### Calculated elastic constant C33 and estimated Vickers hardness for crystals that contain gallium

Calculated values of elastic constant C33 and estimated Vickers hardness for 10 crystals that contain gallium follow. Method: AM05, program: SIESTA 5.4.2.

```
crystal	structure	C33 (GPa)	estimated Vickers hardness (GPa)
AlGaIn2Sb4	P-42m	62	3.6
GaSb	wurtzite	110	4.7
GaAlSb2	R3m	104	4.7
AlGaIn2As4	P-42m	91	5.0
AlGaInAs3	P3m1	130	5.4
Ga2SbP	P-4m2	101	5.9
GaAlAs2	R3m	141	6.3
GaAs	wurtzite	148	6.4
GaBP2	P-4m2	225	12.7
GaBN2	P-4m2	498	27.3
```

Of all entries, GaBN2 reaches the highest estimated Vickers hardness (27.3 GPa), while AlGaIn2Sb4 has the lowest (3.6 GPa). As a rule, the entries with higher estimated Vickers hardnesses also show higher elastic constants C33.

The trend breaks for Ga2SbP and GaSb. Although the estimated Vickers hardness of Ga2SbP is higher, at 5.9 GPa against 4.7 GPa, its elastic constant C33 of 101 GPa is lower than the 110 GPa of GaSb. Mean estimated Vickers hardness: 5.0 GPa for the 5 entries that contain aluminium, 11.4 GPa for the rest.